Band gap and effective electron mass for a set of crystals of three elements

The band gap and effective electron mass of 12 crystals of three elements are listed below. They were computed with GPAW, using r2SCAN. The geometry of each crystal was relaxed beforehand, using PBEsol. The mean atomic mass follows directly from the formula. No calculation is needed for it.

| crystal | structure | mean atomic mass (u) | band gap (eV) | electron mass (mₑ) |
|---|---|---|---|---|
| Ca3P2O8 | R-3m | 23.9 | 6.330 | 1.466 |
| CsSbF6 | R-3 | 46.1 | 6.193 | 0.868 |
| RbAgO | P4/nmm | 69.8 | 0.776 | 0.729 |
| K2GeF6 | P-3m1 | 29.4 | 6.973 | 0.685 |
| Li4NF | I4_1/a | 10.1 | 2.696 | 0.505 |
| RbLiO | P4/nmm | 36.1 | 1.511 | 0.483 |
| Cu2GeO2 | C2/c | 46.3 | 1.171 | 0.460 |
| SnTeO4 | Cmmm | 51.7 | 0.809 | 0.432 |
| RbNaO | P4/nmm | 41.5 | 1.330 | 0.422 |
| Ca4Te3Se | Pm-3m | 77.8 | 1.977 | 0.355 |
| Cd4SeS3 | Pm | 78.1 | 1.415 | 0.142 |
| In3AsP2 | Cmc2_1 | 80.2 | 0.835 | 0.060 |

The effective electron mass of Ca3P2O8 is 1.466 mₑ, the largest in the table. The effective electron mass of In3AsP2 is 0.060 mₑ, the smallest. Crystals with a larger effective electron mass mostly have a lower mean atomic mass. There are exceptions. The tendency fails for RbAgO and RbNaO. Of the two, RbAgO has the larger effective electron mass, with 0.729 mₑ against 0.422 mₑ. But the mean atomic mass of RbAgO is higher: 69.8 u against 41.5 u. The tendency also fails for CsSbF6 and Li4NF. Of the two, CsSbF6 has the larger effective electron mass, 0.868 mₑ against 0.505 mₑ. Even so, its mean atomic mass of 46.1 u is higher than the value of 10.1 u for Li4NF.